Using GPAW with r2SCAN, the mean nearest-neighbour distance and density were computed for 13 crystals that contain nitrogen. The table below summarises the results. The mean atomic mass given in the table was not a result of the calculations but followed from the chemical formula.

```
crystal    structure  mean nearest-neighbour distance (Å)  mean atomic mass (u)  density (g/cm³)
Ta2CN          P-3m1                                 2.19                  97.0           14.826
WMoN2           Pmm2                                 2.16                  77.0           12.596
Sr2N            R-3m                                 2.61                  63.1            3.499
Co3InN         Pm-3m                                 2.07                  61.1            9.049
RuMoCN          P3m1                                 2.10                  55.8            9.208
Al2InAs2N       Imm2                                 2.26                  55.4            4.679
Nb2CN         P4/nmm                                 2.20                  53.0            8.016
Zr2CN         P4/mmm                                 2.32                  52.1            6.911
ZrTiN2          Cmmm                                 2.16                  41.8            6.401
YSc2N3        I4/mmm                                 2.22                  36.8            4.862
Sc2InBN4        P3m1                                 1.90                  33.9            4.405
YSc5N6        P4/mmm                                 2.23                  33.1            4.594
Sc2AlN3       I4/mmm                                 2.09                  26.5            4.184
```

No clear relation between the density and the mean nearest-neighbour distance was apparent in this table.

Calculations of this type could not tell whether each of the crystals was possible to make, and a number of them existed only on paper.